This table collects calculated density and volume per atom for 15 crystals of space group R-3m. The method throughout is PET-OMat-S, and the program is UPET. The mean atomic mass is given from the formula of each crystal. No calculation of the structure enters it.

```
crystal     density (g/cm³)  mean atomic mass (u)  volume per atom (Å³)
CrFeCo4Ge2              8.6                    61                  11.9
YSc4N5                  4.6                    34                  12.2
GaN                     5.6                    42                  12.3
NiCuRu2                10.6                    81                  12.8
MgSnO2                  5.6                    44                  13.0
CoNi3Si8                4.8                    38                  13.1
SrHfN2                  8.5                    74                  14.4
Al3Ag                   4.7                    47                  16.7
MgGeP2                  3.6                    40                  18.1
CrAl3Cd2S8              3.7                    44                  19.8
Al8Ge5B                 3.4                    42                  20.8
Ga2TeS                  5.6                    75                  22.3
Na2Ti3Cl8               2.6                    36                  23.6
LiY3Mg2Pd2              4.6                    67                  23.9
Lu2BiP                  9.7                   147                  25.2
```

Of the crystals listed, NiCuRu2 has the highest density, at 10.6 g/cm³, and Na2Ti3Cl8 has the lowest density, at 2.6 g/cm³. Broadly, the mean atomic mass follows the density: a higher density mostly goes with a higher mean atomic mass. GaN and LiY3Mg2Pd2 show an exception. The density is higher for GaN (5.6 g/cm³, against 4.6 g/cm³ for LiY3Mg2Pd2), yet the mean atomic mass of GaN is lower: 42 u against 67 u. LiY3Mg2Pd2 is less dense than GaN even though its atoms are heavier. The reason is that they take up more room, 23.9 Å³ per atom against 12.3 Å³, and density is the mean atomic mass divided by the volume per atom.